**Distance to the site's neighbours and change in volume per atom of point defects in crystals that contain indium**

This table holds calculated distance to the site's neighbours and change in volume per atom for 13 point defects in crystals that contain indium. The method is PBEsol, and the program is Quantum ESPRESSO 7.5.

```
crystal     crystal structure                      defect  mean distance to neighbours (Å)  change in volume (%)
InSb              zinc blende  Te-doped, cell of 32 atoms                             2.93                  1.12
Ga2In5Sb7                 R3m                    14.3% Te                             2.91                  2.46
GaIn3Sb4                P-43m  Hf-doped, cell of 32 atoms                             2.79                  1.65
Ga2InCuO4               P-6m2                      25% As                             2.76                 19.41
TiInNi2               Heusler                      25% Hf                             2.68                  2.07
Ga3In2As4P                R3m  Sn-doped, cell of 30 atoms                             2.66                  2.23
InCuSe2                 I-42d  Cd-doped, cell of 32 atoms                             2.62                 -0.41
In2CS                    P3m1  As-doped, cell of 36 atoms                             2.60                  3.42
Ga5InSb5P                Pmm2                      20% Si                             2.48                 -1.60
In2B2AsP3                  Pm                    12.5% Cd                             2.46                 -1.19
GaInN2                  P-4m2  Hg-doped, cell of 32 atoms                             2.26                  2.45
In5BP2N4                 P3m1  Sn-doped, cell of 36 atoms                             2.12                  0.66
GaInO3                   C2/m                     16.7% F                             1.90                  5.76
```

Between the change in volume per atom and the distance to the site's neighbours there is no clear pattern here.